Calculated volume per atom and density of 14 crystals that contain thorium (PET-MAD-S 1.6, UPET).

| crystal | structure | volume per atom (Å³) | density (g/cm³) |
|---|---|---|---|
| ThSc3 | Cu3Au type | 26.695 | 5.71 |
| ThN | rock salt | 16.828 | 12.14 |
| ThScAs2 | P4/mmm | 24.588 | 7.21 |
| ThTi2O6 | C2/c | 12.129 | 6.45 |
| Th3Na | Cu3Au type | 31.199 | 9.57 |
| ThGaRh | P-62m | 20.282 | 11.04 |
| Th5Sb3 | P6_3/mcm | 30.308 | 10.45 |
| ThO2 | fluorite | 14.662 | 9.97 |
| Th3AlGa2Rh3 | Amm2 | 20.402 | 10.59 |
| ThNCl | P4/nmm | 19.532 | 7.98 |
| ThRu2B2 | Fddd | 14.703 | 10.30 |
| ThAs | rock salt | 27.236 | 9.36 |
| Th2SiGe | Pmc2_1 | 24.172 | 9.70 |
| ThAs | CsCl type | 24.076 | 10.59 |

Here the density says little about the volume per atom. The relation used is density = mean atomic mass / volume per atom. In u and Å³, a factor of 1.6605 converts the result to g/cm³. For Th5Sb3 the density is 10.45 g/cm³ and the volume per atom 30.308 Å³, for Th3AlGa2Rh3 they are 10.59 g/cm³ and 20.402 Å³. Similar density, clearly different volume per atom.